### The distance to the site's neighbours and change in volume per atom of point defects in crystals that contain aluminium

The following data cover 8 point defects in crystals that contain aluminium. Their distance to the site's neighbours and change in volume per atom were calculated with PET-OMat-S, using UPET 0.3.1.

```
crystal      crystal structure                      defect  mean distance to neighbours (Å)  change in volume (%)
AlGa2In3N6                  Cm                     16.7% C                             2.09                   1.6
Al4GaInN6                 P3m1  Sc-doped, cell of 48 atoms                             2.07                   1.4
Al2Ga3SbAs4                R3m  Cd-doped, cell of 30 atoms                             2.63                   1.1
Al5GaN6                     R3                     4.17% C                             1.92                   1.0
ScAlIn3N5                  R3m   C-doped, cell of 30 atoms                             2.12                   0.7
Al5CuMo2                P4/mmm                     12.5% V                             2.68                  -0.4
Al4GaSb2As3                R3m  Be-doped, cell of 30 atoms                             2.40                  -2.0
SrAl4                   I4/mmm  Zr-doped, cell of 25 atoms                             3.42                  -4.0
```

The values of distance to the site's neighbours span the interval between Al5GaN6 with 4.17% C, with 1.92 Å, and Zr-doped SrAl4, with 3.42 Å. Crystals with a larger distance to the site's neighbours tend to have a smaller change in volume per atom.

One departure from the tendency involves AlGa2In3N6 with 16.7% C and Al5GaN6 with 4.17% C. Although AlGa2In3N6 with 16.7% C has the larger distance to the site's neighbours of the two, at 2.09 Å against 1.92 Å, its change in volume per atom of 1.6 % is larger than the 1.0 % of Al5GaN6 with 4.17% C. The comparison of Cd-doped Al2Ga3SbAs4 with C-doped ScAlIn3N5 gives a further exception. The distance to the site's neighbours is 2.63 Å for Cd-doped Al2Ga3SbAs4 and 2.12 Å for C-doped ScAlIn3N5, so Cd-doped Al2Ga3SbAs4 has the larger distance to the site's neighbours, yet its change in volume per atom of 1.1 % is larger than the value of 0.7 % for C-doped ScAlIn3N5. The 4 crystals that contain nitrogen have a mean distance to the site's neighbours of 2.05 Å, against 2.78 Å for the rest.